Calculated outward shift of the neighbours and maximum shift of a host atom for point defects in crystals that contain tin

We calculated the outward shift of the neighbours and maximum shift of a host atom of 14 point defects in crystals that contain tin with r2SCAN, using the unnamed code. The table collects the results.

```
crystal      crystal structure                                             defect  mean outward shift of neighbours (Å)  max. shift of a host atom (Å)
Si3Ge5Sn2                 Imm2         Ge vacancy (site 2 of 3), cell of 29 atoms                                -0.485                          1.807
Si2Ge7Sn                   R3m                       Sn vacancy, cell of 39 atoms                                -0.375                          0.497
Ge15Sn                    P3m1        Ge vacancy (site 1 of 15), cell of 47 atoms                                -0.346                          0.367
ZnSnAsP                     Cc                 P-on-Sn antisite, cell of 32 atoms                                -0.179                          0.246
Sn4Pb2Se3S3                 Pm          S vacancy (site 1 of 3), cell of 23 atoms                                -0.156                          0.294
RbSn2AsBr2               P-6m2                       Sn vacancy, cell of 23 atoms                                -0.099                          1.004
Ti3Sn               Cu3Au type                Ti-on-Sn antisite, cell of 32 atoms                                -0.077                          0.077
Cd2Sn2AsP3                  C2                As-on-Cd antisite, cell of 32 atoms                                -0.051                          0.306
Nb4Sn3                  I4/mmm        Sn vacancy (14-fold site), cell of 34 atoms                                -0.043                          0.134
Sn3PbSe4                 Pm-3m                Se-on-Pb antisite, cell of 32 atoms                                -0.032                          0.032
Ba2ZrSnO6                Fm-3m                Sn-on-Zr antisite, cell of 40 atoms                                -0.019                          0.019
Si3SnC4                  P-43m                       Sn vacancy, cell of 63 atoms                                 0.001                          0.051
TaSn2                   I4/mcm                       Ta vacancy, cell of 23 atoms                                 0.004                          0.084
NiCuPd4Sn2                Pmmm  Sn-on-Pd antisite (site 1 of 3), cell of 32 atoms                                 0.035                          0.183
```

Crystals with a larger outward shift of the neighbours mostly have a smaller maximum shift of a host atom. The Se-on-Pb antisite in Sn3PbSe4 and the Sn-on-Pd antisite in NiCuPd4Sn2 are one counterexample. The outward shift of the neighbours of the Sn-on-Pd antisite in NiCuPd4Sn2 (0.035 Å) is larger than that of the Se-on-Pb antisite in Sn3PbSe4 (-0.032 Å), but the maximum shift of a host atom of the Sn-on-Pd antisite in NiCuPd4Sn2 (0.183 Å) is larger than that of the Se-on-Pb antisite in Sn3PbSe4 (0.032 Å). The Sn vacancy in RbSn2AsBr2 and the Ge vacancy in Ge15Sn also break the tendency. The Sn vacancy in RbSn2AsBr2 has the larger outward shift of the neighbours of the two, -0.099 Å against -0.346 Å, while its maximum shift of a host atom of 1.004 Å is larger than the 0.367 Å of the Ge vacancy in Ge15Sn. The outward shift of the neighbours ranges from -0.485 Å for the Ge vacancy in Si3Ge5Sn2 up to 0.035 Å for the Sn-on-Pd antisite in NiCuPd4Sn2.